# Crystals that contain lithium and their calculated Debye temperature and minimum optical phonon frequency

For 7 crystals that contain lithium, the following table gives the Debye temperature and minimum optical phonon frequency as calculated with r2SCAN in the unnamed code. Unlike the other values, the mean atomic mass follows from the formula and requires no calculation.

| crystal | structure | mean atomic mass (u) | elastic Debye temperature (K) | min. optical phonon at Γ (cm⁻¹) |
|---|---|---|---|---|
| Li3Cu | Cu3Au type | 21.09 | 302 | 187.98 |
| LiNbO3 | R3c | 29.57 | 572 | 156.18 |
| LiReO4 | Fd-3m | 42.86 | 212 | 77.93 |
| LiCo2Sn | Heusler | 60.88 | 446 | 207.83 |
| Li2MgBi | P4/mmm | 61.79 | 289 | 124.29 |
| LiAgGe | P6_3/mmc | 62.48 | 241 | 30.99 |
| LiBiTe2 | R-3m | 117.78 | 181 | 41.17 |

In most cases, a crystal with a higher Debye temperature also has a higher minimum optical phonon frequency. Compared with Li3Cu, LiNbO3 has a higher Debye temperature, 572 K against 302 K, but a minimum optical phonon frequency that is lower, 156.18 cm⁻¹ against 187.98 cm⁻¹. The Debye temperature is highest for LiNbO3, at 572 K, and lowest for LiBiTe2, at 181 K.